**Summary of computed band gaps for crystals of two elements**

Calculations with PBEsol+D3, carried out in GPAW 26.7.0, gave the band gaps of 8 crystals of two elements shown in the table. Before the properties were calculated, each structure had been relaxed at the PBEsol level. The values of mean atomic mass were taken from the formulas and were not part of the computed results.

```
crystal,structure,mean atomic mass (u),band gap (eV)
Ga2Au,antifluorite,112.1,0.00
CdTe,rock salt,120.0,0.00
CaZn2,Imma,56.9,0.00
Al2Cu,P-3m1,39.2,0.00
CaC2,I4/mmm,21.4,1.07
CaC2,C2/m,21.4,2.07
Si3N4,P6_3/m,20.0,4.07
MgF2,P6_222,20.8,6.45
```

The mean atomic mass tended to be lower where the band gap was larger, with some exceptions. Compared with Si3N4, MgF2 had a larger band gap (6.45 eV against 4.07 eV) but a higher mean atomic mass (20.8 u against 20.0 u), contrary to the trend.

Band gaps obtained with PBEsol+D3 usually fall short of measured values.